## Crystals of two elements: density and mean nearest-neighbour distance

This table holds calculated density and mean nearest-neighbour distance for 13 crystals of two elements. The method is PET-OMat-S, and the program is UPET 0.3.1. Unlike the other columns, the mean atomic mass is taken from the formula alone.

```
crystal,density (g/cm³),mean nearest-neighbour distance (Å),mean atomic mass (u)
Si5C3 (Pmm2),2.793,1.958,22.1
Si3C (P2_1/m),2.632,2.001,24.1
MoO2 (I4/m),4.708,2.021,42.6
Nb2N (CdI2 type),7.912,2.189,66.6
CdO (P6_3/mmc),6.632,2.263,64.2
CoCu7 (P-6m2),8.248,2.362,63.0
Ni3Si (Fm-3m),7.874,2.409,51.0
Al4Pt (Ccce),5.639,2.542,60.6
Al2Pt (antifluorite),7.820,2.580,83.0
AlS (rock salt),2.775,2.605,29.5
In3Ni (C2/m),7.523,2.805,100.8
LiAg3 (P6_3/mmc),8.027,2.866,82.6
AgSb3 (Cu3Au type),7.664,3.309,118.3
```

Crystals with a larger mean nearest-neighbour distance mostly have a higher mean atomic mass too. AlS and Nb2N go against this. AlS has the larger mean nearest-neighbour distance, 2.605 Å to 2.189 Å, while its mean atomic mass of 29.5 u is lower than the 66.6 u of Nb2N. The mean nearest-neighbour distance ranges from 1.958 Å for Si5C3 up to 3.309 Å for AgSb3.